We calculate the bulk modulus, lattice parameter a and minimum optical phonon frequency of 7 crystals of space group Pmn2_1 with SevenNet-0+D3(BJ), running SevenNet, and collect the results in this table.

```
crystal,bulk modulus (GPa),a (Å),min. optical phonon at Γ (cm⁻¹)
Sb2SeSI2,21,4.0689,24
BiSbS2I2,22,4.0907,27
Sb4Se3S3,25,3.9263,19
AlAuSe2,34,3.8144,30
MgZnSe2,55,4.0839,55
GePbO4,152,3.1681,69
ZrGeO4,205,3.1071,97
```

The bulk modulus and the minimum optical phonon frequency tend to rise together: a higher bulk modulus usually comes with a higher minimum optical phonon frequency. Compare Sb4Se3S3 with Sb2SeSI2: Sb4Se3S3 has a higher bulk modulus (25 GPa against 21 GPa), and still its minimum optical phonon frequency is lower (19 cm⁻¹ against 24 cm⁻¹). The 4 crystals that contain selenium have a mean bulk modulus of 34 GPa. The others average 126 GPa. The table's highest bulk modulus belongs to ZrGeO4 (205 GPa), its lowest to Sb2SeSI2 (21 GPa).